### Table of elastic constant C33, lattice parameter a and entropy at 298 K for crystals of space group P-4m2 that contain tellurium

The table lists elastic constant C33, lattice parameter a and entropy at 298 K for 12 crystals of space group P-4m2 that contain tellurium. I calculated every value with PET-OMAD-S, running UPET 0.3.1.

| crystal | C33 (GPa) | a (Å) | entropy at 298 K (J/(K·mol of atoms)) |
|---|---|---|---|
| MgCdTe2 | 45.75 | 4.577 | 44.0 |
| MgCd3Te4 | 48.23 | 4.587 | 45.5 |
| Cd4Te3Se | 52.19 | 4.524 | 46.6 |
| ZnCd3Te4 | 54.25 | 4.507 | 45.8 |
| ZnCd2HgTe4 | 54.77 | 4.508 | 47.6 |
| MgZnTe2 | 57.08 | 4.401 | 40.2 |
| HgZnTe2 | 57.31 | 4.438 | 47.8 |
| ZnCdTe2 | 59.38 | 4.427 | 44.1 |
| Cd2TeS | 61.16 | 4.351 | 42.3 |
| Zn4Te3Se | 70.45 | 4.223 | 40.0 |
| Zn2TeSe | 76.49 | 4.147 | 39.0 |
| Zn2TeS | 86.70 | 4.045 | 35.4 |

MgCd3Te4 has the largest lattice parameter a in the table, at 4.587 Å, and Zn2TeS the smallest, at 4.045 Å. There is a tendency for a higher elastic constant C33 to come with a smaller lattice parameter a. MgCd3Te4 and MgCdTe2 go the other way. The elastic constant C33 is 48.23 GPa for MgCd3Te4 and 45.75 GPa for MgCdTe2, so higher for MgCd3Te4, but the lattice parameter a of MgCd3Te4 is larger, 4.587 Å against 4.577 Å. On average, the lattice parameter a is 4.497 Å for the 7 crystals that contain cadmium and 4.251 Å for the others.